**A computational survey of transverse speed of sound, maximum zone-centre phonon frequency without LO shift, bulk modulus and Poisson's ratio in crystals of space group Pmm2**

The table below summarises the transverse speed of sound, maximum zone-centre phonon frequency without LO shift, bulk modulus and Poisson's ratio of 13 crystals of space group Pmm2. All values were obtained from GFN1-xTB calculations performed in tblite.

```
crystal     transverse speed of sound (km/s)  max. phonon at Γ, no LO shift (cm⁻¹)  bulk modulus (GPa)  Poisson's ratio
HfTi3C2N2                               3.92                                574.83              219.78            0.269
Si3SnC4                                 5.14                                850.22              192.55            0.246
Ga3InSbN3                               2.46                                495.55               93.74            0.319
Al3BAsP3                                3.64                                581.27               85.20            0.308
Al3BAs2P2                               3.41                                563.92               83.57            0.300
Si5Ge6Sn                                2.99                                345.62               74.94            0.293
Al5InP6                                 3.44                                400.47               69.71            0.301
Al4As3P                                 2.95                                404.42               68.69            0.307
Al3In3AsP5                              2.64                                398.03               68.05            0.327
Al3Ga3As5N                              2.50                                381.21               66.07            0.312
Al3Ga3AsP5                              3.22                                401.06               60.22            0.263
In4As3P                                 1.68                                326.57               56.24            0.376
AlGa5As4P2                              2.51                                346.67               51.74            0.272
```

The bulk modulus is highest for HfTi3C2N2, at 219.78 GPa, and lowest for AlGa5As4P2, at 51.74 GPa. On the whole, the data show a positive tendency, with a higher bulk modulus mostly found alongside a higher maximum zone-centre phonon frequency without LO shift. One exception is Al3Ga3AsP5 relative to Si5Ge6Sn. The maximum zone-centre phonon frequency without LO shift is 401.06 cm⁻¹ for Al3Ga3AsP5 and 345.62 cm⁻¹ for Si5Ge6Sn, but the bulk modulus of Al3Ga3AsP5, 60.22 GPa, is lower than the 74.94 GPa of Si5Ge6Sn. The 8 crystals that contain arsenic have a mean bulk modulus of 67.47 GPa, compared with 130.14 GPa for the remainder. Despite an almost identical maximum zone-centre phonon frequency without LO shift, at 574.83 cm⁻¹ for HfTi3C2N2 and 563.92 cm⁻¹ for Al3BAs2P2, the two crystals differ markedly in bulk modulus: 219.78 GPa against 83.57 GPa.